For 10 crystals of space group I4/mmm that contain oxygen, we calculated the density of states near the Fermi level, mean nearest-neighbour distance and density with PBEsol, using VASP, and gathered the results in the table. The average atomic mass comes from the chemical formula rather than from the calculations.

```
crystal,DOS within 0.2 eV of the Fermi level (states/eV per atom),mean atomic mass (u),mean nearest-neighbour distance (Å),density (g/cm³)
MgAl2O4,0.1,20,1.76,3.4
MgIn2O4,0.1,45,1.96,6.5
Lu2HgO4,0.1,88,2.02,9.7
AgPt2BiO4,1.0,96,2.05,11.7
In2CuO4,0.1,51,2.06,7.4
Sr2IrO4,0.5,62,2.11,7.5
Ba2IrO4,0.5,76,2.19,8.4
P2TeO2,0.2,44,2.23,5.3
Cd4Bi2O,0.3,126,2.51,9.0
Nd2BiO2,2.2,106,2.54,8.4
```

Look down the table and a trend appears: crystals whose density of states near the Fermi level is higher usually have a mean nearest-neighbour distance that is larger. Compare AgPt2BiO4 with P2TeO2. AgPt2BiO4 has a higher density of states near the Fermi level, 1.0 states/eV per atom against 0.2 states/eV per atom, and still its mean nearest-neighbour distance, at 2.05 Å, is smaller than that of P2TeO2, at 2.23 Å. Averaged over the 3 crystals that contain bismuth, the density of states near the Fermi level is 1.2 states/eV per atom. Averaged over all the others, it is 0.2 states/eV per atom.